# Minimum direct gaps of crystals that contain bromine from calculation

We calculate the minimum direct gaps of 6 crystals that contain bromine with revPBE+D3(BJ), using GPAW, and collect the results in the table below. The structures come from an earlier relaxation with PBE, not with the method used here. Note the difference in origin: the calculations give the other values, while the formula gives the mean atomic mass.

| crystal | structure | minimum direct gap (eV) | mean atomic mass (u) |
|---|---|---|---|
| KHgBr3 | R3c | 0.5 | 96 |
| CaCdAsBr | Pmm2 | 1.6 | 77 |
| CsCu2Br3 | Cmcm | 1.8 | 83 |
| CsCdBr3 | P6_3/mmc | 3.1 | 97 |
| CsMgBr3 | P6_3/mmc | 4.2 | 79 |
| CsCaBr3 | P6_3/mmc | 4.3 | 83 |

CsCaBr3 has the largest minimum direct gap in the table, 4.3 eV, and KHgBr3 has the smallest, 0.5 eV. This set of crystals shows no clear link between mean atomic mass and minimum direct gap.